**Calculated net spin moment per atom and Fermi velocity of crystals of three elements**

For 6 crystals of three elements, the net spin moment per atom and Fermi velocity listed here come from calculations with LDA, carried out in PySCF 2.15.1. The structures themselves were not optimized in this step but had already been relaxed with PBE.

```
crystal  structure  net moment per atom (μB)  mean Fermi velocity (×10⁵ m/s)
Eu2AlHg    Heusler                       3.6                            4.45
Eu2InHg    Heusler                       3.6                            4.75
Eu2CdHg    Heusler                       3.6                            4.95
Eu2HgBi    Heusler                       3.7                            4.82
CoAgO2      P4/mmm                       0.8                            2.06
TiNbN2       P-6m2                       0.0                            2.46
```

In most cases, the crystals with the larger net spin moment per atom are also the ones with the higher Fermi velocity. Eu2HgBi and Eu2CdHg go against the tendency: Eu2HgBi has the larger net spin moment per atom of the two (3.7 μB against 3.6 μB), while its Fermi velocity is lower (4.82 ×10⁵ m/s against 4.95 ×10⁵ m/s).